# Maximum gap near the Fermi level, change in volume per atom and substitution energy of gallium-doped crystals

We calculated maximum gap near the Fermi level, change in volume per atom and substitution energy for 7 gallium-doped crystals. All values come from PBE calculations carried out in VASP.

```
crystal	crystal structure	defect	max. gap near the Fermi level (eV)	change in volume (%)	substitution energy (eV)
AlInCdO4	Imma	Ga-doped, cell of 28 atoms	1.310	-1.182	-0.21
MgZn2O3	Cm	Ga-doped, cell of 36 atoms	1.199	0.683	-0.13
MgSiO3	C2/m	Ga-doped, cell of 30 atoms	2.578	2.906	4.22
Ge3N4	I-43d	Ga-doped, cell of 28 atoms	1.483	0.897	0.52
SiGe2SnO8	Cmm2	Ga-doped, cell of 24 atoms	1.627	1.395	0.84
LiH	rock salt	Ga-doped, cell of 54 atoms	1.508	4.622	3.18
Si	I-43m	Ga-doped, cell of 46 atoms	1.162	0.449	1.16
```

Among these crystals, Ga-doped MgSiO3 has the largest maximum gap near the Fermi level, 2.578 eV, and Ga-doped Si has the smallest, 1.162 eV. There is a general tendency for a larger change in volume per atom to go with a larger maximum gap near the Fermi level. The comparison of Ga-doped MgZn2O3 with Ga-doped AlInCdO4 runs against the tendency: the change in volume per atom of Ga-doped MgZn2O3 is larger (0.683 % against -1.182 %), whereas its maximum gap near the Fermi level is smaller (1.199 eV against 1.310 eV). Separating the table into crystals that contain silicon and those that do not gives mean maximum gaps near the Fermi level of 1.789 eV for the 3 in the first group and 1.375 eV for the rest. All defects considered here are neutral. Their energies refer to atoms exchanged with the pure elements.